### A table of calculated longitudinal speed of sound, minimum direct gap and Poisson's ratio for crystals of three elements

We calculated the longitudinal speed of sound, minimum direct gap and Poisson's ratio of 7 crystals of three elements with PBEsol, using ABINIT 10.8.3, and collected the results in the table below.

```
crystal	structure	longitudinal speed of sound (km/s)	minimum direct gap (eV)	Poisson's ratio
KMgF3	cubic perovskite	6.5	7.40	0.236
Si3SnO8	Pmmm	9.5	3.05	0.251
Ga2InP3	I-4m2	5.6	1.14	0.265
HgAl2Se4	I-4	3.5	1.46	0.268
K2AuP	Cmcm	2.9	0.82	0.298
Zn2CdS3	I-4m2	4.9	1.57	0.333
ScInN2	P-4m2	6.2	1.94	0.358
```

A larger minimum direct gap was, as a rule, accompanied by a higher longitudinal speed of sound. The tendency did not hold for KMgF3 compared with Si3SnO8: with a larger minimum direct gap (7.40 eV against 3.05 eV), KMgF3 had a lower longitudinal speed of sound, 6.5 km/s against 9.5 km/s. Of the crystals listed, KMgF3 had the largest minimum direct gap (7.40 eV) and K2AuP the smallest (0.82 eV).